For 7 crystals of space group P1 that contain sulfur, the lattice parameter a and effective electron mass were calculated with LDA using CP2K 2026.2. The results are collected in the following table.

| crystal | a (Å) | electron mass (mₑ) |
|---|---|---|
| Al3Ga5Te2Se2S4 | 6.829 | 0.74 |
| GeSeS | 6.097 | 0.46 |
| Al3GaTeSeS2 | 6.789 | 0.42 |
| AlGa3TeSeS2 | 6.789 | 0.34 |
| SnSeS | 6.441 | 0.28 |
| GaAg2BSeS3 | 5.413 | 0.18 |
| GaAg2BSe3S | 5.555 | 0.13 |

There is a general tendency for the effective electron mass to be larger in crystals whose lattice parameter a is larger. AlGa3TeSeS2 and GeSeS run against this tendency. AlGa3TeSeS2 has the larger lattice parameter a of the two (6.789 Å against 6.097 Å), yet its effective electron mass is smaller (0.34 mₑ against 0.46 mₑ).